Data for crystals that contain aluminium: maximum zone-centre phonon frequency without LO shift, minimum optical phonon frequency and mean nearest-neighbour distance

The table lists the maximum zone-centre phonon frequency without LO shift, minimum optical phonon frequency and mean nearest-neighbour distance of 11 crystals that contain aluminium, calculated with SevenNet-0 in SevenNet 0.13.0.

| crystal | max. phonon at Γ, no LO shift (cm⁻¹) | min. optical phonon at Γ (cm⁻¹) | mean nearest-neighbour distance (Å) |
|---|---|---|---|
| YAl2GaO6 (Pm) | 822 | -112 | 1.88 |
| PrAlSn (I4_1md) | 315 | -29 | 2.87 |
| TaAl3 (Cu3Au type) | 268 | 162 | 2.83 |
| YScAl2N4 (P2/m) | 725 | 115 | 2.17 |
| Sc2TiAlO6 (Fm-3m) | 878 | -323 | 2.00 |
| AlCu4Si (P-6m2) | 316 | -41 | 2.43 |
| Al6PN5 (Cm) | 703 | 129 | 1.94 |
| AlGaSbAs (Pmm2) | 302 | 78 | 2.55 |
| ScAl4GaN6 (P3m1) | 795 | 79 | 1.93 |
| AlGa3Sb2As2 (Pmm2) | 307 | 49 | 2.56 |
| ErMn2AlAs (I4mm) | 340 | 91 | 2.54 |

Extremes of mean nearest-neighbour distance: maximum 2.87 Å (PrAlSn), minimum 1.88 Å (YAl2GaO6). Crystals with a higher maximum zone-centre phonon frequency without LO shift tend to have a smaller mean nearest-neighbour distance. A deviation: PrAlSn has maximum zone-centre phonon frequency without LO shift 315 cm⁻¹ and mean nearest-neighbour distance 2.87 Å, while AlGaSbAs has maximum zone-centre phonon frequency without LO shift 302 cm⁻¹ and mean nearest-neighbour distance 2.55 Å. Although the maximum zone-centre phonon frequency without LO shift of PrAlSn is higher, its mean nearest-neighbour distance is larger. Imaginary phonon frequencies are listed as negative numbers. Where such a value appears, the structure is unstable in this form.